**Crystals that contain iodine: mean nearest-neighbour distance and band gap from calculation**

The table below lists the mean nearest-neighbour distance and band gap of 8 crystals that contain iodine, all calculated with LDA in CP2K.

| crystal | structure | mean nearest-neighbour distance (Å) | band gap (eV) |
|---|---|---|---|
| LaIO | P4/nmm | 2.7223 | 3.560 |
| LaYGeI2 | P2/m | 3.0039 | 0.000 |
| CsRbTeI6 | F-43m | 3.1762 | 0.781 |
| InCuI4 | P-3m1 | 2.9011 | 0.000 |
| CrCuIN | R3m | 2.0940 | 0.000 |
| Cs2SI3Br3 | R3m | 2.8685 | 0.433 |
| ZrI5 | Cmcm | 2.9870 | 0.000 |
| AgSbI4 | P3m1 | 3.0219 | 0.000 |

At the upper end of the range of mean nearest-neighbour distance lies CsRbTeI6 with 3.1762 Å, and at the lower end CrCuIN with 2.0940 Å. Comparing the band gap with the mean nearest-neighbour distance across the table reveals no systematic trend.